# Mean nearest-neighbour distance and minimum direct gap of crystals of space group Cmmm

For 15 crystals of space group Cmmm, the table gives mean nearest-neighbour distance and minimum direct gap. The values come from vdW-DF-cx calculations run in SIESTA 5.4.2.

```
crystal	mean nearest-neighbour distance (Å)	minimum direct gap (eV)
SiGeO4	1.822	2.46
TiSiO4	1.836	1.06
SnSiO4	1.855	1.53
HfSiO4	1.859	1.76
ZrSiO4	1.864	1.33
KAl2TlH8	1.915	2.58
Ta2O5	1.939	2.70
KAl2TlF8	1.997	5.97
TaBiO4	2.047	1.88
NbBiO4	2.048	1.46
CaZnF4	2.081	5.32
LiLa4AgO8	2.124	1.00
Ba3ZrTi2O9	2.157	2.19
YSc6InN8	2.246	0.39
KAl2TlCl8	2.516	3.72
```

- Mean nearest-neighbour distance does not follow minimum direct gap in any clear way here.
- At the top of the range in minimum direct gap stands KAl2TlF8 with 5.97 eV. At the bottom stands YSc6InN8 with 0.39 eV.
- Split by whether they contain aluminium, the crystals differ in mean minimum direct gap: 4.09 eV for those 3, 1.92 eV for the others.
- Along the series TiSiO4 1.06 eV, ZrSiO4 1.33 eV, HfSiO4 1.76 eV, where one element moves down its group, the minimum direct gap rises at each step.

These results say nothing about whether every crystal here can be made. Some are known only on paper.